## Computed mean nearest-neighbour distance and elastic constant C11 for crystals that contain aluminium

The table lists the mean nearest-neighbour distance and elastic constant C11 of 14 crystals that contain aluminium. All values come from calculations with MACE-MPA-0+D3(BJ) in MACE.

| crystal | structure | mean nearest-neighbour distance (Å) | C11 (GPa) |
|---|---|---|---|
| LuAl2GaO6 | R3 | 1.92 | 359 |
| LaScAl2O6 | P-3m1 | 1.93 | 194 |
| GdAl2GaO6 | R3 | 1.94 | 341 |
| AlInO3 | R32 | 1.97 | 346 |
| Al4AsN3 | P-43m | 1.99 | 214 |
| AlGaAg2O4 | R-3m | 2.01 | 252 |
| ScAlBi2O6 | P-6m2 | 2.05 | 174 |
| Al4AsP3 | P-43m | 2.37 | 133 |
| AlGaIn2S6 | P-6m2 | 2.43 | 130 |
| Al2CuAgSe4 | I-4 | 2.43 | 81 |
| Al5SbAs4 | R3m | 2.47 | 133 |
| Al6In2Te2Se3S3 | P3m1 | 2.52 | 68 |
| InAlSb2 | P-4m2 | 2.70 | 86 |
| AlAgTe2 | P3m1 | 2.74 | 72 |

No crystal here exceeds AlAgTe2 in mean nearest-neighbour distance (2.74 Å), and none falls below LuAl2GaO6 (1.92 Å). As a rule, the mean nearest-neighbour distance is smaller where the elastic constant C11 is higher, with some exceptions. Compared with LaScAl2O6, AlInO3 has a higher elastic constant C11 (346 GPa against 194 GPa) and still a mean nearest-neighbour distance that is larger (1.97 Å against 1.93 Å).